**Calculated maximum gap near the Fermi level, distance to the site's neighbours and maximum atomic spin moment for point defects in crystals that contain silicon**

We calculated maximum gap near the Fermi level, distance to the site's neighbours and maximum atomic spin moment for 9 point defects in crystals that contain silicon. All values come from PBE calculations carried out in VASP.

```
crystal    crystal structure                      defect  max. gap near the Fermi level (eV)  mean distance to neighbours (Å)  max. spin moment of an atom (μB)
Si3Ge3N8                  Pm                     12.5% C                                 1.6                           1.8363                              0.35
SiO2                P4_12_12  Ga-doped, cell of 24 atoms                                 5.1                           1.8331                              0.12
Si3SnO8                 C2/m                     4.17% N                                 1.7                           1.9139                              0.57
Mg4SiSnO8              F-43m                     6.25% P                                 0.8                           2.1335                              0.34
MgZnSi2O6                 R3                    12.5% Ga                                 4.1                           1.9776                              0.07
SiGeO4                  P2_1   B-doped, cell of 24 atoms                                 3.7                           1.4657                              0.26
BaSi6N8                 Imm2                     12.5% C                                 2.4                           1.8298                              0.29
SnSiO4                C222_1  In-doped, cell of 24 atoms                                 2.5                           2.0562                              0.18
SiSn3O8                 Cmmm   N-doped, cell of 24 atoms                                 1.0                           2.0364                              0.57
```

There is a general tendency for a larger maximum gap near the Fermi level to go with a smaller maximum atomic spin moment. The tendency does not hold for Si3SnO8 with 4.17% N and Mg4SiSnO8 with 6.25% P. Although the maximum gap near the Fermi level of Si3SnO8 with 4.17% N is larger (1.7 eV compared with 0.8 eV), its maximum atomic spin moment of 0.57 μB is larger than the 0.34 μB of Mg4SiSnO8 with 6.25% P. The mean maximum gap near the Fermi level is 1.5 eV for the 4 crystals that contain tin and 3.4 eV for all other entries. In maximum gap near the Fermi level, the table spans from Mg4SiSnO8 with 6.25% P, at 0.8 eV, up to Ga-doped SiO2, at 5.1 eV.